## Comparison of bulk modulus, Young's modulus and mean nearest-neighbour distance across crystals of two elements

Each row gives the calculated bulk modulus, Young's modulus and mean nearest-neighbour distance for one of 10 crystals of two elements. The calculations used PBE, run in GPAW.

| crystal | bulk modulus (GPa) | Young's modulus (GPa) | mean nearest-neighbour distance (Å) |
|---|---|---|---|
| TiO2 (fluorite) | 250.9 | 225.5 | 2.094 |
| HfO2 (rutile) | 212.6 | 262.8 | 2.106 |
| Sn3N4 (Fd-3m) | 163.2 | 240.7 | 2.140 |
| TaAs (NiAs type) | 172.3 | 254.8 | 2.636 |
| HfAs (rock salt) | 129.2 | 156.7 | 2.714 |
| NbW (CsCl type) | 234.4 | 216.5 | 2.802 |
| Nb3W (Fm-3m) | 199.5 | 134.6 | 2.829 |
| YTe (rock salt) | 62.8 | 59.9 | 3.079 |
| YMg (CsCl type) | 42.0 | 55.2 | 3.290 |
| CsHg2 (cubic Laves) | 10.7 | 9.3 | 3.645 |

Of all entries, CsHg2 has the largest mean nearest-neighbour distance, at 3.645 Å. TiO2 has the smallest, at 2.094 Å. The mean nearest-neighbour distance and the Young's modulus broadly move in opposite directions across the table. Compare TaAs and TiO2. The mean nearest-neighbour distance is larger for TaAs (2.636 Å) than for TiO2 (2.094 Å), while the Young's modulus is higher for TaAs (254.8 GPa) than for TiO2 (225.5 GPa).